### Point defects in crystals that contain scandium: maximum atomic spin moment and maximum shift of a host atom

Logged here are 10 point defects in crystals that contain scandium with their maximum atomic spin moment and maximum shift of a host atom, computed at the PBEsol level using the unnamed plane-wave code.

```
crystal     crystal structure                                                                                            defect  max. spin moment of an atom (μB)  max. shift of a host atom (Å)
Sc2GaIn2N5                 Cm                                                         N vacancy (site 2 of 5), cell of 29 atoms                              0.04                           0.12
ScAl2GaN4                  Pm  N vacancy (next to 1 Al, 1 Ga and 2 Sc), +3% biaxial strain in the (010) plane, cell of 31 atoms                              0.09                           0.17
ScInN2                     Cm                                                         N vacancy (site 3 of 6), cell of 35 atoms                              0.06                           0.18
Sc3AlO6                    R3                                                                  F interstitial, cell of 41 atoms                              0.14                           0.21
ScAlO3                    R3c                                                                      Sc vacancy, cell of 39 atoms                              0.38                           0.21
Sc2AlGaO6                  R3                                                        Sc vacancy (site 2 of 2), cell of 39 atoms                              0.34                           0.21
Sc2MnPt9               P4/mmm                                                                  O interstitial, cell of 25 atoms                              3.75                           0.27
Sc2AlInO6                  R3                                                                      In vacancy, cell of 39 atoms                              0.45                           0.32
Sc2Ga5InN8              P-42m                                                                  N interstitial, cell of 33 atoms                              0.19                           0.72
LuScFe4O8                C2/m                                                                 Lu interstitial, cell of 29 atoms                              3.38                           1.27
```

For maximum shift of a host atom, the extremes are the Lu interstitial in LuScFe4O8 at 1.27 Å and the N vacancy in Sc2GaIn2N5 at 0.12 Å, the former being the largest and the latter the smallest in the set. Where the maximum shift of a host atom is larger, the maximum atomic spin moment is mostly larger as well, though not in every case. The N interstitial in Sc2Ga5InN8 goes against this: its maximum shift of a host atom is larger than that of the Sc vacancy in ScAlO3 (0.72 Å against 0.21 Å), yet its maximum atomic spin moment is smaller (0.19 μB against 0.38 μB).